Crystals that contain oxygen: band gap, density and mean nearest-neighbour distance

Calculations with PBE+D3(BJ) in Quantum ESPRESSO provided the band gap, density and mean nearest-neighbour distance of 10 crystals that contain oxygen, which are summarized in the table below. Note on the table: the mean atomic mass follows from the formula and is not an output of the calculations.

| crystal | band gap (eV) | mean atomic mass (u) | density (g/cm³) | mean nearest-neighbour distance (Å) |
|---|---|---|---|---|
| Sr4As2O (I4/mmm) | 1.16 | 73.76 | 4.6 | 2.720 |
| BiSbBr2O2 (Imma) | 1.65 | 87.09 | 7.1 | 2.539 |
| CdSn5O6 (Pmm2) | 0.00 | 66.83 | 6.5 | 2.192 |
| RbIO3 (R3m) | 2.59 | 52.07 | 4.6 | 2.089 |
| CaCuO2 (P4/mmm) | 0.00 | 33.91 | 4.8 | 2.064 |
| AuO2 (I4_1/amd) | 0.00 | 76.32 | 9.1 | 2.025 |
| CuSnO2 (P4/nmm) | 0.00 | 53.56 | 6.2 | 2.023 |
| CsClO4 (F-43m) | 5.46 | 38.73 | 3.1 | 1.783 |
| SiO2 (rutile) | 5.36 | 20.03 | 4.2 | 1.769 |
| GeO2 (P6_222) | 3.12 | 34.88 | 3.5 | 1.748 |

When the crystals are compared pairwise, the one with the larger band gap mostly has the lower density. An exception is found in BiSbBr2O2 and CaCuO2. The band gap is 1.65 eV for BiSbBr2O2 and 0.00 eV for CaCuO2, so BiSbBr2O2 has the larger band gap, while its density, 7.1 g/cm³, is higher than that of CaCuO2, 4.8 g/cm³.